The table below lists the calculated electron affinity, minimum direct gap and ionisation energy of 11 films with (110) faces, obtained with LDA in GPAW. All geometries come from an earlier relaxation with PBEsol.

| crystal | crystal structure | film | electron affinity (eV) | minimum direct gap (eV) | ionisation energy (eV) |
|---|---|---|---|---|---|
| K2HgO2(110) | I4/mmm | 8.3 Å | 2.3 | 2.200 | 4.501 |
| Rb2Tl3I5(110) | – | 15 Å, Rb at the surface | 2.9 | 2.192 | 4.701 |
| Si(110) | Ia-3 | 4.7 Å, H-capped | 3.2 | 2.033 | 5.142 |
| SiC(110) | zinc blende | 9.3 Å, H-capped | 3.3 | 1.956 | 5.262 |
| Na2Mg2SbAs(110) | Pmma | 9.0 Å | 3.5 | 0.794 | 4.252 |
| MgCdTe2(110) | I-42d | 11.4 Å | 4.0 | 1.776 | 5.744 |
| GaAlAs2(110) | Pmn2_1 | 10.8 Å | 4.1 | 0.994 | 5.033 |
| GaAgTe2(110) | I-42d | 8.9 Å | 4.2 | 1.248 | 5.376 |
| GaN(110) | – | 10 Å, Ga at the surface | 4.5 | 1.750 | 6.164 |
| Be5Sn5As4P6(110) | – | 10 Å, As at the surface | 4.8 | 0.402 | 4.995 |
| SnO2(110) | rutile | 10.1 Å | 6.8 | 0.674 | 7.470 |

At the top of the range stands K2HgO2(110), with a minimum direct gap of 2.200 eV. At the bottom stands Be5Sn5As4P6(110), with 0.402 eV. Minimum direct gap and electron affinity tend to move in opposite directions here, a larger minimum direct gap mostly coming with a smaller electron affinity. GaN(110) runs against this trend. Its minimum direct gap is larger than that of Na2Mg2SbAs(110) (1.750 eV against 0.794 eV), yet its electron affinity is larger (4.5 eV against 3.5 eV). Averaged over the 3 crystals that contain arsenic, the minimum direct gap comes to 0.730 eV, compared with 1.729 eV for the rest.